### Crystals of space group Pmm2 that contain gallium: calculated lattice parameter a and formation energy

For this exercise we take 12 crystals of space group Pmm2 that contain gallium and tabulate their lattice parameter a and formation energy, values that were calculated with LDA using GPAW 26.7.0. The mean atomic mass in the table is not a result of the calculations but follows directly from the formula.

| crystal | mean atomic mass (u) | a (Å) | formation energy (eV/atom) |
|---|---|---|---|
| Ti2AlGa | 48.1 | 2.76 | -0.484 |
| GaNiPd2 | 85.3 | 2.81 | -0.324 |
| Ga4SbAs2P | 72.7 | 4.02 | -0.264 |
| GaInAsP | 72.6 | 4.03 | -0.263 |
| AlGaSbP | 62.4 | 4.06 | -0.258 |
| AlGaIn2As4 | 78.3 | 4.12 | -0.286 |
| AlGaSbAs | 73.3 | 4.14 | -0.238 |
| GaIn3As3P | 83.7 | 4.15 | -0.232 |
| GaInBiP | 106.1 | 4.20 | -0.040 |
| AlGaIn2Sb2As2 | 90.0 | 4.25 | -0.173 |
| GaIn3Sb3P | 101.3 | 4.36 | -0.119 |
| AlGaIn2Sb4 | 101.7 | 4.42 | -0.108 |

If we order the crystals by lattice parameter a, the formation energy mostly increases along the list, so a larger lattice parameter a tends to come with a higher formation energy. AlGaIn2As4 and GaInAsP go against this tendency. AlGaIn2As4 has the larger lattice parameter a (4.12 Å against 4.03 Å), yet its formation energy is lower: -0.286 eV/atom against -0.263 eV/atom. Once more the tendency fails for GaIn3Sb3P and GaInBiP. Of the two, GaIn3Sb3P shows the larger lattice parameter a, 4.36 Å against 4.20 Å, but GaIn3Sb3P's formation energy of -0.119 eV/atom is lower than the value of -0.040 eV/atom obtained for GaInBiP.